# Effective electron mass and mean nearest-neighbour distance in a set of crystals of space group Cm

The table below lists effective electron mass and mean nearest-neighbour distance for 11 crystals of space group Cm, all calculated with LDA in VASP.

```json
[
  {"crystal": "SiGeN2O", "electron mass (mₑ)": 0.47, "mean nearest-neighbour distance (Å)": 1.702},
  {"crystal": "TiZnTeO6", "electron mass (mₑ)": 0.50, "mean nearest-neighbour distance (Å)": 1.856},
  {"crystal": "YAlGaN3", "electron mass (mₑ)": 0.61, "mean nearest-neighbour distance (Å)": 1.950},
  {"crystal": "MgZnCdO3", "electron mass (mₑ)": 0.18, "mean nearest-neighbour distance (Å)": 1.982},
  {"crystal": "Ga2Cd3SnO8", "electron mass (mₑ)": 0.16, "mean nearest-neighbour distance (Å)": 2.007},
  {"crystal": "La3ScO6", "electron mass (mₑ)": 2.38, "mean nearest-neighbour distance (Å)": 2.208},
  {"crystal": "Mg2ZnSeS2", "electron mass (mₑ)": 0.20, "mean nearest-neighbour distance (Å)": 2.368},
  {"crystal": "Zn5CdTe2Se3S", "electron mass (mₑ)": 0.09, "mean nearest-neighbour distance (Å)": 2.428},
  {"crystal": "Al4Cd2Se5S3", "electron mass (mₑ)": 0.17, "mean nearest-neighbour distance (Å)": 2.471},
  {"crystal": "Bi2Sb2Te2Se3S", "electron mass (mₑ)": 0.13, "mean nearest-neighbour distance (Å)": 2.828},
  {"crystal": "In2IBr", "electron mass (mₑ)": 0.16, "mean nearest-neighbour distance (Å)": 3.065}
]
```

Mostly, the crystals with a larger effective electron mass show a smaller mean nearest-neighbour distance. Compare La3ScO6 with SiGeN2O: La3ScO6 has the larger effective electron mass, 2.38 mₑ against 0.47 mₑ, while its mean nearest-neighbour distance of 2.208 Å is larger than the 1.702 Å of SiGeN2O. The largest mean nearest-neighbour distance in the table belongs to In2IBr at 3.065 Å, and the smallest to SiGeN2O at 1.702 Å.